Calculations with G0W0@PBEsol, run in VASP, provide the band gaps of the 11 crystals that contain nitrogen below. The geometries rest on a prior relaxation with r2SCAN, a different method from the one used for the values. The formula gives the mean atomic mass directly. It is not an outcome of the calculations.

```
crystal,mean atomic mass (u),band gap (eV)
ZrN (rock salt),52.6,0.00
WMoN2 (P-6m2),77.0,0.00
NbMoN2 (P-6m2),54.2,0.00
Al3B3SbP2N3 (P31m),28.3,1.42
InAlN2 (P3m1),42.5,1.81
HfPN3 (Amm2),50.3,2.02
AlBPN (P3m1),20.7,2.19
Sc3AlInN5 (Cm),34.7,2.31
Sc2AlIn3N6 (C2/m),45.4,2.70
Si3Ge3N8 (Cc),29.6,4.97
KNO3 (R3m),20.2,7.05
```

Crystals with a larger band gap tend to have a lower mean atomic mass, though not in every case. Sc2AlIn3N6 runs against this trend. Its band gap is larger than that of Al3B3SbP2N3 (2.70 eV against 1.42 eV), yet its mean atomic mass is higher (45.4 u against 28.3 u).